## Density and mean nearest-neighbour distance across a set of crystals that contain phosphorus

For this exercise we calculated the density and mean nearest-neighbour distance of 19 crystals that contain phosphorus with RPBE, using GPAW 26.7.0, and collected the results in the table. No calculation is behind the mean atomic mass. The formula of each crystal determines it.

```
crystal     structure  density (g/cm³)  mean atomic mass (u)  mean nearest-neighbour distance (Å)
LaTaP2Cl2        R-3m              5.2                    75                                2.630
LaP         rock salt              5.0                    85                                3.051
Al4As3P          Pmm2              3.2                    45                                2.455
Al2InSbP2       I-4m2              3.7                    59                                2.514
Al3GaAs2P2       Fmm2              3.3                    45                                2.438
Al2AsP           Ima2              2.9                    40                                2.430
BaRu2P2        I4/mmm              6.4                    80                                2.573
InP2N3             Cm              4.0                    36                                1.780
AlGa2BP4           Pm              3.3                    38                                2.208
Al4SbAs2P          Pm              3.4                    51                                2.486
AlGa2P3         I-4m2              3.3                    43                                2.410
AlInP2          P-4m2              3.5                    51                                2.461
AlInAsP        Pmn2_1              4.1                    62                                2.499
LaTaP2I2         R-3m              6.5                   106                                2.779
GaInAsP           R3m              4.7                    73                                2.492
InP           WC type              5.3                    73                                2.833
GaAlP2          P-4m2              3.1                    40                                2.407
Al5GaAs3P3       Pmm2              3.2                    44                                2.437
CaCdPCl          Pmm2              3.5                    55                                2.642
```

Crystals with a larger mean nearest-neighbour distance mostly have a higher mean atomic mass as well, although this is a tendency rather than a strict rule. The tendency does not hold for CaCdPCl and GaInAsP. The mean nearest-neighbour distance of CaCdPCl is larger, 2.642 Å against 2.492 Å, but its mean atomic mass, 55 u, is lower than that of GaInAsP, 73 u. The mean nearest-neighbour distance ranges from 1.780 Å for InP2N3 to 3.051 Å for LaP.